# Density and volume per atom for a set of crystals of three elements

The density and volume per atom of 11 crystals of three elements were computed with optB88-vdW in SIESTA 5.4.2. The table collects the results. Unlike the other columns, the mean atomic mass comes from the formula, not from the calculations.

```
crystal   structure  density (g/cm³)  volume per atom (Å³)  mean atomic mass (u)
TaBiBr8        P2/m            5.372                 31.81                 102.9
AuTe2I         Pmma            7.670                 31.34                 144.8
AlGa2Sb3      I-4m2            4.808                 30.61                  88.6
LaIr3Pb2     P6/mmm           14.186                 22.04                 188.3
VMoS4         P-6m2            4.223                 18.03                  45.9
Zr2GaC     P6_3/mmc            6.381                 17.19                  66.0
SrWO4        I4_1/a            6.217                 14.93                  55.9
NbVO5            Cm            3.983                 13.33                  32.0
Sc3AlN4        Imm2            3.551                 12.73                  27.2
Sc4GaN5        I4/m            4.718                 11.25                  32.0
Mg2TiO4      spinel            3.519                 10.82                  22.9
```

Of all entries, LaIr3Pb2 has the highest density (14.186 g/cm³). Mg2TiO4 has the lowest (3.519 g/cm³). In general, a higher mean atomic mass goes with a higher density, with some exceptions. TaBiBr8 and Zr2GaC go against this tendency. The mean atomic mass of TaBiBr8 is higher (102.9 u against 66.0 u), yet its density is lower (5.372 g/cm³ against 6.381 g/cm³). The atoms of TaBiBr8 are heavier than those of Zr2GaC, yet TaBiBr8 is less dense. The reason is the space they occupy. The volume per atom is 31.81 Å³ for TaBiBr8 and 17.19 Å³ for Zr2GaC.